The table below lists the lattice parameter a and effective electron mass of 7 crystals of space group F-43m that contain oxygen, all calculated with PBE+U in VASP. Remember that some of these crystals exist only on paper, and calculations of this kind do not show whether all of them can be made.

| crystal | a (Å) | electron mass (mₑ) |
|---|---|---|
| GeCO4 | 7.203 | 0.5 |
| SiGeO4 | 7.772 | 0.5 |
| BaMgZrTiO6 | 8.132 | 0.3 |
| BaTiSnPbO6 | 8.164 | 0.4 |
| BaZrTiSnO6 | 8.208 | 0.7 |
| TiGeO4 | 8.340 | 1.9 |
| GeSnO4 | 8.496 | 0.3 |

It is worth checking whether lattice parameter a and effective electron mass are related. For these crystals, no clear link can be seen.